# Crystals of space group Pmmm: degrees of spin polarisation near the Fermi level

Calculations with PBEsol, run in FLEUR MaX-R8.1, provide the degrees of spin polarisation near the Fermi level of the 16 crystals of space group Pmmm in the table below. The formula alone fixes the mean atomic mass, so this column does not depend on the calculations.

```
crystal    degree of spin polarisation (%)  mean atomic mass (u)
Fe2Ni3Ru3                                2                    74
MnCoNiPd                                 8                    70
MnFePt2                                 12                   125
MnFeCoNi5                               13                    58
MnCoNi5Au                               26                    76
Mn2AlCu                                 32                    50
MnFeNiPd                                33                    69
MnFeNi2                                 41                    57
MnFe2Pd3                                54                    81
FeNi2Pt                                 55                    92
Fe3Ni4Pt                                56                    75
Fe2Ni5Pd                                59                    64
FeCoNiPd                                60                    70
CoNiCuPt                                66                    94
Co3Cu                                   72                    60
Ni3Au                                   76                    93
```

We find no clear pattern between the degree of spin polarisation near the Fermi level and the mean atomic mass in these crystals. The 8 crystals that contain manganese have a mean degree of spin polarisation near the Fermi level of 27 %, the others a mean of 56 %. Of all entries, Ni3Au has the highest degree of spin polarisation near the Fermi level, at 76 %, and Fe2Ni3Ru3 the lowest degree of spin polarisation near the Fermi level, at 2 %.